### Results for crystals that contain iron: degrees of spin polarisation near the Fermi level

Calculations with PBE in FLEUR yield the degrees of spin polarisation near the Fermi level of the 18 crystals that contain iron in the table. The geometries come from an earlier relaxation with PBEsol. Only the mean atomic mass is taken directly from the formula.

```
crystal       structure  degree of spin polarisation (%)  mean atomic mass (u)
TaFe2       cubic Laves                               17                  97.5
FeRu          CsCl type                               19                  78.5
CrAl2FeGe2        P-4m2                               28                  51.2
Fe4CoNi              Pm                               32                  56.8
MnFeNi5Pt        P4/mmm                               34                  74.9
FePt3        Cu3Au type                               35                 160.3
FeCo2              C2/m                               50                  57.9
FeSi           P6_3/mmc                               50                  42.0
CaFeO2           P4/mmm                               57                  32.0
Fe2Ni5Pt           Cmmm                               59                  75.0
Fe2NiAg            P3m1                               61                  69.6
Fe3Ge        Cu3Au type                               61                  60.0
FeNi3              Pmmn                               61                  58.0
FeCo2Ni4Cu         Pmm2                               63                  59.0
FeNi3            P4/mmm                               67                  58.0
Fe2Pd              C2/c                               68                  72.7
SmFe2Pb2         I4/mmm                               77                 135.3
Fe2O3              R-3c                              100                  31.9
```

The degree of spin polarisation near the Fermi level does not follow the mean atomic mass in any clear way here.